# Computed values for point defects in crystals that contain iron: maximum atomic spin moment, change in volume per atom and distance to the site's neighbours

The table summarizes PBEsol results from Quantum ESPRESSO for the maximum atomic spin moment, change in volume per atom and distance to the site's neighbours of 11 point defects in crystals that contain iron.

<table>
<tr><th>crystal</th><th>crystal structure</th><th>defect</th><th>max. spin moment of an atom (μB)</th><th>change in volume (%)</th><th>mean distance to neighbours (Å)</th></tr>
<tr><td>LaFe4Sb12</td><td>Im-3</td><td>25% Ru</td><td>0.3</td><td>1.8</td><td>2.60</td></tr>
<tr><td>ZrFe2</td><td>cubic Laves</td><td>Mn-doped, cell of 24 atoms</td><td>1.8</td><td>0.1</td><td>2.46</td></tr>
<tr><td>Fe3N</td><td>P6_322</td><td>25% C</td><td>1.9</td><td>0.0</td><td>1.89</td></tr>
<tr><td>MnFe</td><td>CsCl type</td><td>12.5% Ni</td><td>2.0</td><td>0.5</td><td>2.42</td></tr>
<tr><td>SrFeCO2</td><td>P4/mmm</td><td>25% N</td><td>2.0</td><td>−1.3</td><td>1.83</td></tr>
<tr><td>FeNi2</td><td>I4/mmm</td><td>20% Co</td><td>2.6</td><td>−0.4</td><td>2.45</td></tr>
<tr><td>FeNi3</td><td>Cu3Au type</td><td>25% Zn</td><td>2.8</td><td>0.4</td><td>2.49</td></tr>
<tr><td>BaYFeCuO5</td><td>P4mm</td><td>10% N</td><td>3.0</td><td>−1.4</td><td>1.72</td></tr>
<tr><td>CrFeO3</td><td>R32</td><td>Mn-doped, cell of 40 atoms</td><td>3.4</td><td>−0.1</td><td>1.95</td></tr>
<tr><td>NbFeO4</td><td>Cmmm</td><td>N-doped, +2% biaxial strain in the (001) plane, cell of 24 atoms</td><td>3.6</td><td>−1.2</td><td>1.91</td></tr>
<tr><td>Fe3PO7</td><td>R3m</td><td>7.14% F</td><td>3.7</td><td>−1.8</td><td>2.09</td></tr>
</table>

- At one end of the range sits LaFe4Sb12 with 25% Ru, with a change in volume per atom of 1.8 %. At the other end is Fe3PO7 with 7.14% F, with −1.8 %.
- The distance to the site's neighbours and the change in volume per atom tend to rise together, with a larger distance to the site's neighbours generally accompanied by a larger change in volume per atom.
- Not every crystal follows this pattern. Compare Fe3PO7 with 7.14% F and Fe3N with 25% C, whose distance to the site's neighbours values are 2.09 Å and 1.89 Å, respectively. Although the distance to the site's neighbours of Fe3PO7 with 7.14% F is larger, its change in volume per atom (−1.8 %) is smaller than that of Fe3N with 25% C (0.0 %).
- The tendency fails for Mn-doped ZrFe2 and MnFe with 12.5% Ni too. Here Mn-doped ZrFe2 is the one with the larger distance to the site's neighbours, 2.46 Å as opposed to 2.42 Å, while its change in volume per atom is smaller than that of MnFe with 12.5% Ni (0.1 % and 0.5 %).
- Of the crystals in the table, 5 contain oxygen. Their mean change in volume per atom is −1.2 %, against 0.4 % for the others.